This table holds calculated longitudinal speed of sound and transverse speed of sound for 11 crystals of three elements. The calculations were done in UPET 0.3.1 at the PET-OMAD-S level.

```
crystal      structure  longitudinal speed of sound (km/s)  transverse speed of sound (km/s)
KAgO            I4/mmm                               3.388                               1.7
GaIn3As4         P-4m2                               3.985                               2.2
ZrPtGe    half-Heusler                               4.688                               2.4
TiTaGe2           R-3m                               4.827                               2.6
CrWO6           P4/nmm                               4.899                               3.1
Nb2As3P             Cm                               5.652                               3.2
WS2O            P4/mmm                               6.417                               3.4
TaNb3N4           P3m1                               6.827                               3.5
Zr3SnO8            R-3                               7.269                               3.7
Sc3In2N5          R-3m                               7.397                               4.2
Si5GeC2          P-42m                               8.088                               4.5
```

The highest longitudinal speed of sound in the table belongs to Si5GeC2, at 8.088 km/s. The lowest belongs to KAgO, at 3.388 km/s. Sorted by transverse speed of sound, the crystals stand in exactly the same order as sorted by longitudinal speed of sound, with no exception.